## Change in volume per atom, maximum gap near the Fermi level and distance to the site's neighbours of point defects in crystals that contain silver

Values of change in volume per atom, maximum gap near the Fermi level and distance to the site's neighbours for 16 point defects in crystals that contain silver are given below. They were computed with the unnamed plane-wave code using r2SCAN.

```
crystal,crystal structure,defect,change in volume (%),max. gap near the Fermi level (eV),mean distance to neighbours (Å)
Mg2AlAgS4,I-42m,"Na-doped, cell of 40 atoms",1.07,2.829,2.653
InAg2BiS4,Pmn2_1,"Si-doped, cell of 32 atoms",-1.85,1.089,2.135
InAgSe2,I-42d,"Zn-doped, cell of 32 atoms",-0.12,0.328,2.508
In5AgSe4S4,P-42m,"N-doped, cell of 28 atoms",-2.38,0.374,2.134
CdCuAgSiS4,I-4,"Br-doped, cell of 32 atoms",2.85,1.082,2.841
In4CuAg3Te8,P-4,"Bi-doped, cell of 32 atoms",0.28,0.259,2.812
Ag3Br2Cl,P-3m1,"Zn-doped, cell of 24 atoms",-0.38,0.955,2.711
GaAgSe2,I-42d,"Al-doped, cell of 40 atoms",-0.11,0.925,2.400
NaLiAg2Cl4,Pmm2,"Cd-doped, cell of 32 atoms",2.75,1.800,2.877
VAg3O4,C2/c,"Cl-doped, cell of 32 atoms",4.14,0.933,2.267
GaAgO2,R-3m,25% Hg,2.53,0.337,2.237
ZnAg2SnS4,I-42m,"Se-doped, cell of 32 atoms",0.87,0.601,2.589
CdAg2SiS4,Pmn2_1,"Ge-doped, cell of 32 atoms",0.84,1.403,2.227
ZnAg2SiTe4,I-4,12.5% Sb,1.28,0.302,2.865
ZnAg2GeSe4,I-4,"Ga-doped, cell of 40 atoms",-0.29,0.713,2.413
Mg2InAgS4,I-42m,5% Bi,2.13,0.730,2.827
```

Among the crystals listed, maximum gap near the Fermi level is largest for Na-doped Mg2AlAgS4 and smallest for Bi-doped In4CuAg3Te8, with 2.829 eV and 0.259 eV respectively. The values of maximum gap near the Fermi level give no clear indication of change in volume per atom here. Similar maximum gap near the Fermi level does not imply similar change in volume per atom: Al-doped GaAgSe2 has 0.925 eV and -0.11 %, Cl-doped VAg3O4 has 0.933 eV and 4.14 %.